## Mean nearest-neighbour distance, maximum zone-centre phonon frequency without LO shift and minimum optical phonon frequency of crystals of three elements

For 6 crystals of three elements, the mean nearest-neighbour distance, maximum zone-centre phonon frequency without LO shift and minimum optical phonon frequency were calculated with PET-OMat-S+D3(BJ). The calculations were run in UPET, and the results are collected in the table below. The column of mean atomic masses is derived from the formula, not from the calculations.

```
crystal          mean nearest-neighbour distance (Å)  max. phonon at Γ, no LO shift (cm⁻¹)  min. optical phonon at Γ (cm⁻¹)  mean atomic mass (u)
Ta3B3N8 (Pm)                                    1.70                               1335.00                           -135.5                 49.10
LaAlO3 (R-3c)                                   2.02                                752.71                            -45.4                 42.78
WMoTe4 (C2/m)                                   2.72                                278.29                             27.6                131.70
AsPS3 (P2_1/c)                                  2.17                                461.35                             31.7                 40.42
Lu2SeS2 (P-3m1)                                 2.55                                295.80                            -42.4                 98.61
Na3SbS3 (R3c)                                   2.62                                328.18                             68.5                 40.99
```

A larger mean nearest-neighbour distance usually goes together with a higher minimum optical phonon frequency in this table. WMoTe4 and AsPS3 run against this tendency. WMoTe4 has the larger mean nearest-neighbour distance (2.72 Å against 2.17 Å), yet its minimum optical phonon frequency is lower (27.6 cm⁻¹ against 31.7 cm⁻¹). Among the 3 entries that contain sulfur, the mean minimum optical phonon frequency is 19.3 cm⁻¹. Among the other entries, it is -51.1 cm⁻¹. The minimum optical phonon frequency ranges from -135.5 cm⁻¹ for Ta3B3N8 to 68.5 cm⁻¹ for Na3SbS3. A negative value in this table denotes an imaginary phonon frequency. An imaginary frequency indicates that the structure is not stable in this form.